For 13 films with (010) faces, the table gives the band gap and electron affinity. These are calculated values, obtained with PBE in VASP.

| crystal | crystal structure | film | band gap (eV) | electron affinity (eV) |
|---|---|---|---|---|
| LaTaO4(010) | Cmc2_1 | 15.0 Å | 3.3 | 2.8 |
| Sr2ZnWO6(010) | P2_1/c | 5.7 Å | 3.0 | 2.2 |
| Ga5AsP4(010) | Cm | 3.9 Å | 1.8 | 3.7 |
| Al2GaSbAs2(010) | Cm | 4.2 Å | 1.7 | 3.6 |
| Al3Ga2Sb3As2(010) | Cm | 4.3 Å | 1.5 | 3.7 |
| In2Te2S(010) | Cm | 8.5 Å | 1.3 | 4.2 |
| Al2Ga3SbAs4(010) | Imm2 | 4.1 Å | 1.1 | 3.8 |
| Al3AsP2(010) | Imm2 | 11.8 Å | 1.1 | 4.4 |
| Ge2Sb2Te5(010) | Cm | 12.2 Å | 0.5 | 4.1 |
| Si2Ge3Sn(010) | Imm2 | 18.4 Å, H-capped | 0.4 | 3.8 |
| AlGaInAs3(010) | Imm2 | 6.2 Å | 0.3 | 4.7 |
| AlIn2Cu3O6(010) | C2/m | 9.6 Å | 0.3 | 3.9 |
| ZnBi(010) | Pbca | 8.1 Å | 0.3 | 4.0 |

In general, crystals with a larger band gap have a smaller electron affinity, although the relation is only approximate. One exception is In2Te2S(010), with a band gap of 1.3 eV and an electron affinity of 4.2 eV, compared with Si2Ge3Sn(010), with a band gap of 0.4 eV and an electron affinity of 3.8 eV. Its band gap is larger, but its electron affinity is larger.